# Results for crystals of the WC type: Fermi velocity, lattice parameter c and density

Here we summarize MS2 calculations in VASP 6.6.1 of the Fermi velocity, lattice parameter c and density for 7 crystals of the WC type. The column with the mean atomic mass needs no calculation, since it follows from the formula.

| crystal | mean atomic mass (u) | mean Fermi velocity (×10⁵ m/s) | c (Å) | density (g/cm³) |
|---|---|---|---|---|
| InP | 72.90 | 8.676 | 3.391 | 5.7 |
| CrN | 33.00 | 3.373 | 2.581 | 6.9 |
| WN | 98.92 | 7.384 | 2.894 | 16.3 |
| MoN | 54.98 | 6.438 | 2.847 | 9.1 |
| TaCo | 119.94 | 3.256 | 4.188 | 14.0 |
| ZrHf | 134.86 | 3.516 | 5.066 | 10.0 |
| NbCo | 75.92 | 3.362 | 4.253 | 8.7 |

The density is highest for WN, with 16.3 g/cm³, and lowest for InP, with 5.7 g/cm³. As a rule, the density is higher where the mean atomic mass is higher, with some exceptions. The trend does not hold for ZrHf and WN. With 134.86 u against 98.92 u, ZrHf has the higher mean atomic mass, and still its density, at 10.0 g/cm³, is lower than that of WN, at 16.3 g/cm³. Density is mean atomic mass over volume per atom, so heavier atoms can still give a lower density if they are spread out enough. That is the case for ZrHf, with 22.340 Å³ per atom against 10.058 Å³ for WN. Along CrN 6.9 g/cm³, MoN 9.1 g/cm³, WN 16.3 g/cm³, where one element moves down its group and the rest stays the same, the density goes up at every step.